The transverse speed of sound, longitudinal speed of sound, mean nearest-neighbour distance and density of states near the Fermi level of 14 crystals of three elements were calculated with PBEsol, using the unnamed code, and are collected in the table.

| crystal | transverse speed of sound (km/s) | longitudinal speed of sound (km/s) | mean nearest-neighbour distance (Å) | DOS within 0.2 eV of the Fermi level (states/eV per atom) |
|---|---|---|---|---|
| WGeC2 (R3m) | 3.119 | 5.884 | 1.988 | 0.3 |
| Ta2NbC3 (P-3m1) | 4.289 | 7.187 | 2.215 | 0.3 |
| AlNi2Cu (P4/mmm) | 3.435 | 6.338 | 2.477 | 0.3 |
| In2Ni3Pd (P-6m2) | 2.234 | 4.665 | 2.531 | 0.9 |
| TaPtMo2 (P4_2/mmc) | 2.564 | 5.192 | 2.572 | 1.1 |
| TiMnRh2 (Heusler) | 2.995 | 5.871 | 2.625 | 0.3 |
| ZrTaGe2 (P4/mmm) | 2.540 | 4.870 | 2.640 | 0.5 |
| TiNbRu2 (P4/mmm) | 3.067 | 6.160 | 2.652 | 0.8 |
| ThAl2Au2 (P4/nmm) | 2.115 | 4.134 | 2.681 | 0.4 |
| Nb2VRe (P2/m) | 2.734 | 5.539 | 2.695 | 0.7 |
| AuRhSn2 (P-3m1) | 1.869 | 3.980 | 2.698 | 0.4 |
| TiAgPt2 (P-6m2) | 1.922 | 4.179 | 2.704 | 0.8 |
| TaNbAl6 (Cmmm) | 4.364 | 6.997 | 2.704 | 0.1 |
| Y2ZnPt (P4/mmm) | 2.139 | 4.028 | 3.002 | 0.6 |

The extremes of longitudinal speed of sound are Ta2NbC3 with 7.187 km/s and AuRhSn2 with 3.980 km/s. On the whole, the longitudinal speed of sound is higher where the transverse speed of sound is higher. Y2ZnPt and TiAgPt2 go against this: Y2ZnPt has the higher transverse speed of sound (2.139 km/s against 1.922 km/s), yet its longitudinal speed of sound is lower (4.028 km/s against 4.179 km/s). Averaged over the 4 crystals that contain niobium, the longitudinal speed of sound is 6.471 km/s, against 4.914 km/s for the rest.